Below are 10 films with (100) faces with their electron affinity, ionisation energy and minimum direct gap. All values were calculated with HSE06@PBE using GPAW. All geometries were relaxed with PBE first, and the values here were calculated on those.

```
crystal          crystal structure              film  electron affinity (eV)  ionisation energy (eV)  minimum direct gap (eV)
Si2Ge(100)                    C2/m  11.8 Å, H-capped                   3.328                     4.9                    1.592
AlGa2Sb2As(100)               Imm2             6.4 Å                   4.418                     5.0                    0.904
Te5Se(100)                      C2             5.8 Å                   5.304                     5.7                    0.906
GaAlP2(100)                  P-4m2             9.7 Å                   4.238                     6.0                    2.131
HfO2(100)                 P4_2/nmc            16.2 Å                   1.394                     6.9                    5.477
LiSiNO(100)                 Pca2_1            13.1 Å                   1.932                     7.0                    5.129
ZrHfO4(100)                   Pmmn             3.6 Å                   1.878                     7.4                    5.591
YTaO4(100)                    P2_1            10.3 Å                   3.048                     7.9                    4.905
SiO2(100)                   Pna2_1            10.3 Å                   4.152                     8.3                    4.168
SnO2(100)                      I-4            10.0 Å                   5.916                     9.3                    3.391
```

The minimum direct gap and the electron affinity mostly move in opposite directions, so a larger minimum direct gap usually means a smaller electron affinity. Not every pair fits. The minimum direct gap of SnO2(100) is larger than that of Si2Ge(100) (3.391 eV against 1.592 eV), and still the electron affinity of SnO2(100) is larger (5.916 eV against 3.328 eV). At 5.916 eV, the electron affinity of SnO2(100) is the largest electron affinity here. The smallest electron affinity is that of HfO2(100), at 1.394 eV.